For 6 crystals that contain nitrogen, the table gives the band gaps as obtained from r2SCAN calculations carried out with VASP 6.6.1. The atomic positions and cell shapes had already been relaxed with PBEsol before the present calculations. The mean atomic mass is simply obtained from the formula, whereas the other values come from the calculations.

| crystal | mean atomic mass (u) | band gap (eV) |
|---|---|---|
| Hf3Ti2NbN6 (Amm2) | 67.35 | 0.000 |
| YAlGaN3 (P2_1) | 37.94 | 2.845 |
| Sc2AlGa2N5 (R3m) | 32.64 | 1.154 |
| Hf2CN (R-3m) | 95.75 | 0.000 |
| ScInCo6N2 (P4/mmm) | 54.14 | 0.000 |
| RbTiCuN2 (P-4m2) | 44.98 | 1.112 |

The mean atomic mass and the band gap run roughly against each other: a higher mean atomic mass usually comes with a smaller band gap. YAlGaN3 and Sc2AlGa2N5 show that the rule can fail. The mean atomic mass is higher for YAlGaN3 (37.94 u) than for Sc2AlGa2N5 (32.64 u), whereas the band gap is larger for YAlGaN3 (2.845 eV) than for Sc2AlGa2N5 (1.154 eV).